The table below lists the surface energy and work function of 8 films with (110) faces that contain tungsten, calculated with PBE in SIESTA.

```
crystal       crystal structure    film  surface energy (J/m²)  work function (eV)
TiW2(110)                  C2/m   7.8 Å                   3.14                 3.4
WMoN(110)                I4_1md   6.0 Å                   2.82                 3.8
WMo6(110)                  C2/m  13.0 Å                   3.16                 3.9
ReWB(110)                  Fmmm   6.1 Å                   3.40                 4.0
W2Si3Ge(110)               P4mm   6.9 Å                   2.13                 4.2
Ta2W(110)                P4/mmm   9.2 Å                   2.81                 4.4
WP(110)                  I4_1md   5.7 Å                   1.95                 4.5
WB(110)                I4_1/amd   6.7 Å                   2.39                 4.6
```

If you compare the surface energy and the work function column, you will see that a higher surface energy mostly goes with a smaller work function. ReWB(110) and TiW2(110) go against this tendency. The surface energy is 3.40 J/m² for ReWB(110) and 3.14 J/m² for TiW2(110), so it is higher for ReWB(110), but the work function of ReWB(110) is larger: 4.0 eV compared with 3.4 eV. The surface energy ranges from 1.95 J/m² for WP(110) to 3.40 J/m² for ReWB(110).